**Table of maximum atomic spin moment, density of states near the Fermi level and degree of spin polarisation near the Fermi level for crystals that contain nickel**

Listed below are the maximum atomic spin moment, density of states near the Fermi level and degree of spin polarisation near the Fermi level of 10 crystals that contain nickel. All values were calculated with rSCAN using VASP. Relaxation of the crystal structures had been carried out with PBE in advance.

```
crystal      structure  max. spin moment of an atom (μB)  DOS within 0.2 eV of the Fermi level (states/eV per atom)  degree of spin polarisation (%)
FeNi              R-3m                             2.865                                                      0.911                             70.9
Ni4PdPt           R-3m                             0.861                                                      1.430                             61.3
MnNi6Pt         P4/mmm                             3.690                                                      1.043                             69.0
CoNi2Pt           P4mm                             2.019                                                      1.135                             70.9
MnZnNiSn          P4mm                             3.697                                                      0.456                             30.3
MnNi3       Cu3Au type                             3.633                                                      0.502                             31.4
MnFeNi2           C2/m                             3.439                                                      0.940                             68.1
MnCo2Ni         I4/mmm                             3.617                                                      0.786                             63.8
MnFeCo2Ni4        Pmm2                             3.605                                                      0.658                             56.1
NiCuRh            I4mm                             0.835                                                      0.937                             58.3
```

Where the density of states near the Fermi level is higher, the degree of spin polarisation near the Fermi level is usually higher too. Ni4PdPt does not follow this tendency. Compared with FeNi, it has the higher density of states near the Fermi level (1.430 states/eV per atom against 0.911 states/eV per atom), but the lower degree of spin polarisation near the Fermi level (61.3 % against 70.9 %).